For 9 crystals of space group R3, we calculated the band gaps with r2SCAN, using GPAW, and gathered the results in the table. For the geometry, an earlier relaxation with PBE was used. The mean atomic mass is not a calculated result. It follows directly from each crystal's formula.

```json
[
  {"crystal": "MgZnSiGeO6", "mean atomic mass (u)": 29, "band gap (eV)": 4.046},
  {"crystal": "CaSc2ZrO6", "mean atomic mass (u)": 32, "band gap (eV)": 4.852},
  {"crystal": "Li2NbSbO6", "mean atomic mass (u)": 32, "band gap (eV)": 3.465},
  {"crystal": "Al3BiO6", "mean atomic mass (u)": 39, "band gap (eV)": 3.104},
  {"crystal": "LiTaNbAgO6", "mean atomic mass (u)": 48, "band gap (eV)": 2.572},
  {"crystal": "Hf3Ge3N8", "mean atomic mass (u)": 62, "band gap (eV)": 1.497},
  {"crystal": "ScAlGa2Se6", "mean atomic mass (u)": 69, "band gap (eV)": 0.948},
  {"crystal": "Zn4Ni3Pt", "mean atomic mass (u)": 79, "band gap (eV)": 0.000},
  {"crystal": "Pd4Te3S5", "mean atomic mass (u)": 81, "band gap (eV)": 0.000}
]
```

Among the 5 crystals that contain oxygen, the mean band gap is 3.608 eV. The remaining crystals average 0.611 eV. Here band gap and mean atomic mass pull in opposite directions. Where the band gap is larger, the mean atomic mass is usually lower. The trend does not hold for CaSc2ZrO6 and MgZnSiGeO6. With 4.852 eV against 4.046 eV, CaSc2ZrO6 is the one whose band gap is larger, but its mean atomic mass is higher (32 u against 29 u).